Calculated values of the volume per atom, band gap and density are presented for 13 crystals that contain scandium. The calculations were carried out with the unnamed plane-wave code at the r2SCAN level.

| crystal | structure | volume per atom (Å³) | band gap (eV) | density (g/cm³) |
|---|---|---|---|---|
| ScGaO3 | R-3 | 10.635 | 4.900 | 5.080 |
| ScAgO2 | R-3m | 13.782 | 2.515 | 5.567 |
| ScIrSb | P-62m | 18.959 | 0.000 | 10.479 |
| ScIn3 | Cu3Au type | 22.659 | 0.000 | 7.134 |
| ScAlCuAgS4 | I-4 | 20.947 | 1.777 | 3.682 |
| ScTa | P-3m1 | 20.617 | 0.000 | 9.097 |
| YScO3 | I4/mcm | 12.327 | 3.464 | 4.899 |
| YScTaNbO8 | P2 | 12.122 | 4.213 | 6.115 |
| ScBiO3 | R32 | 13.994 | 2.488 | 7.165 |
| YSc2N3 | P-3m1 | 12.452 | 0.356 | 4.908 |
| LiScTa | P6_3/mmc | 18.626 | 0.000 | 6.919 |
| Sc3InN4 | P4/mmm | 11.713 | 0.723 | 5.418 |
| Sc2GaIn2N5 | R-3m | 11.464 | 2.102 | 6.653 |

The largest volume per atom in the table belongs to ScIn3 (22.659 Å³), and the smallest to ScGaO3 (10.635 Å³). On the whole, the data show an inverse tendency, with a smaller band gap mostly found alongside a larger volume per atom. Comparing ScAgO2 with Sc3InN4 illustrates a departure from the trend. With a volume per atom of 13.782 Å³ against 11.713 Å³, ScAgO2 might be expected to follow the pattern, yet its band gap of 2.515 eV is larger than the 0.723 eV found for Sc3InN4. YScO3 and YSc2N3 have nearly the same volume per atom (12.327 Å³ and 12.452 Å³) but clearly different values of the band gap (3.464 eV and 0.356 eV). Among the 5 crystals that contain oxygen, the mean volume per atom is 12.572 Å³. The remaining crystals have a mean of 17.180 Å³.